Computed distance to the site's neighbours, substitution energy and change in volume per atom of nitrogen-doped crystals

For 10 nitrogen-doped crystals I calculated the distance to the site's neighbours, substitution energy and change in volume per atom with SevenNet-0, running the calculations in SevenNet. The results are in the table that follows.

```
crystal    crystal structure                     defect  mean distance to neighbours (Å)  substitution energy (eV)  change in volume (%)
ZrO2                  Pca2_1  N-doped, cell of 24 atoms                             2.19                     5.124                 0.744
MgCdSeS                 Pmm2  N-doped, cell of 24 atoms                             2.05                     2.245                -4.973
ZnSiO3                  C2/m  N-doped, cell of 30 atoms                             1.85                     4.077                 1.649
MgO                rock salt  N-doped, cell of 32 atoms                             2.13                     5.177                 1.075
Al2P3H3O9             P6_3/m  N-doped, cell of 34 atoms                             1.56                     4.586                 0.361
In2CdO4               spinel  N-doped, cell of 28 atoms                             2.19                     4.468                 0.487
YAgO2               P6_3/mmc  N-doped, cell of 32 atoms                             2.24                     4.466                 0.015
Cd2As2O7                C2/m  N-doped, cell of 33 atoms                             1.78                     4.006                 0.138
MgZnO2                 P-4m2  N-doped, cell of 32 atoms                             2.01                     4.788                 0.383
Si5SnC6                 P3m1  N-doped, cell of 48 atoms                             2.05                    -2.660                -0.680
```

The largest change in volume per atom in the table belongs to N-doped ZnSiO3, at 1.649 %, and the smallest to N-doped MgCdSeS, at -4.973 %. On the whole, the change in volume per atom is larger where the substitution energy is higher, though not in every case. N-doped MgZnO2 and N-doped ZnSiO3 go against this: with 4.788 eV against 4.077 eV, N-doped MgZnO2 has the higher substitution energy, while its change in volume per atom (0.383 %) is smaller than that of N-doped ZnSiO3 (1.649 %). The mean change in volume per atom is -1.449 % for the 3 crystals that contain cadmium and 0.507 % for all other crystals here. I treat the defects as neutral and give their energies for exchange of atoms with the pure elements.